**Elastic constant C13 and elastic constant C44 of crystals that contain germanium**

The table below lists elastic constant C13 and elastic constant C44 for 13 crystals that contain germanium. All values are calculated, using PET-OMAD-S+D3(BJ) in UPET 0.3.1.

```
crystal     structure  C13 (GPa)  C44 (GPa)
Si3GeO8           R-3      195.8     236.90
SiGe5N8           I-4      167.0     152.91
GeO2         P4_2/mnm      165.8     151.27
GeO2           rutile      166.4     150.74
Si5GeC6          P3m1       63.3     146.46
Si5GeC4           I-4      132.7     145.91
MgGeN2          I-42d      139.1     133.80
GeSn3O8           R-3      116.8      97.67
ZnGeN2            R3m       90.2      68.27
Zn2SiGeAs4        I-4       56.0      53.99
Zn2SiGeSb4        I-4       45.7      37.27
AlGeP            P3m1       42.5      36.54
Zr3Ge3N8          P-6       35.7      27.17
```

Of all these crystals, Si3GeO8 has the highest elastic constant C13 and Zr3Ge3N8 the lowest. The values are 195.8 GPa and 35.7 GPa. There is a rough trend. A higher elastic constant C13 mostly comes with a higher elastic constant C44.

It doesn't hold for every pair. MgGeN2 has an elastic constant C13 of 139.1 GPa and Si5GeC6 one of 63.3 GPa. Still, the elastic constant C44 of MgGeN2 (133.80 GPa) is lower than that of Si5GeC6 (146.46 GPa). The mean elastic constant C13 is 161.2 GPa for the 4 crystals that contain oxygen. For all others it is 85.8 GPa.